**Volumes per atom of crystals of space group Fm-3m, computed values**

Listed here are 9 crystals of space group Fm-3m together with their volumes per atom, which were computed with PBE+U using VASP 6.6.1. The mean atomic mass listed in the table is not a result of the calculations but follows directly from the chemical formula.

| crystal | mean atomic mass (u) | volume per atom (Å³) |
|---|---|---|
| K2LiFeF6 | 25.50 | 13.5 |
| Gd6Cu16Ge7 | 85.13 | 16.4 |
| Ba2TmVO6 | 59.05 | 14.2 |
| ZrTiGe2O6 | 38.03 | 13.0 |
| Ba2NbNiO6 | 52.23 | 13.7 |
| Gd6Tl23B | 188.50 | 30.5 |
| Ba2CrAsO6 | 49.76 | 12.6 |
| Gd6Be15Pd8 | 66.55 | 14.7 |
| NaGd3F10 | 48.91 | 14.8 |

There is a general tendency for the volume per atom to be larger in crystals whose mean atomic mass is higher. The tendency does not hold for every pair. Ba2TmVO6 has the higher mean atomic mass (59.05 u against 48.91 u for NaGd3F10), yet its volume per atom of 14.2 Å³ is smaller than that of NaGd3F10, at 14.8 Å³. A further exception concerns Ba2CrAsO6 and K2LiFeF6: Ba2CrAsO6 has the higher mean atomic mass of the two, 49.76 u against 25.50 u, yet its volume per atom is smaller than that of K2LiFeF6, with 12.6 Å³ compared with 13.5 Å³.